Calculations with PBEsol in VASP were carried out for 9 crystals that contain silicon. The table gives the resulting formation energy, Debye temperature and Young's modulus.

```
crystal           formation energy (eV/atom)  elastic Debye temperature (K)  Young's modulus (GPa)
Co3PdSi3Ge (R3)                      -0.5140                          482.2                  222.1
SiSe2 (I-42d)                        -0.4055                          218.1                   37.6
GaSiO3 (P-31m)                       -2.3863                          618.5                  191.6
HfSiC2 (P-4m2)                        0.0143                          324.7                  106.0
NbMoSi4 (Cmmm)                       -0.5747                          706.6                  380.9
BeFeNiSi (F-43m)                     -0.5615                          661.9                  302.8
Hf2SiGeO8 (P2/m)                     -2.8512                          608.5                  318.6
HfSi2SnO8 (Cmmm)                     -2.6083                          686.2                  337.3
W3SiC4 (P-43m)                        0.4878                          375.9                  195.1
```

On the whole, the Debye temperature is lower where the formation energy is higher, though the tendency is not strict. NbMoSi4 and Hf2SiGeO8 run against this tendency. NbMoSi4 has the higher formation energy of the two (-0.5747 eV/atom against -2.8512 eV/atom), yet its Debye temperature is higher (706.6 K against 608.5 K). Of the crystals in the table, W3SiC4 has the highest formation energy (0.4878 eV/atom) and Hf2SiGeO8 the lowest (-2.8512 eV/atom). The 3 crystals that contain oxygen have a mean formation energy of -2.6153 eV/atom, the remaining ones a mean of -0.2589 eV/atom.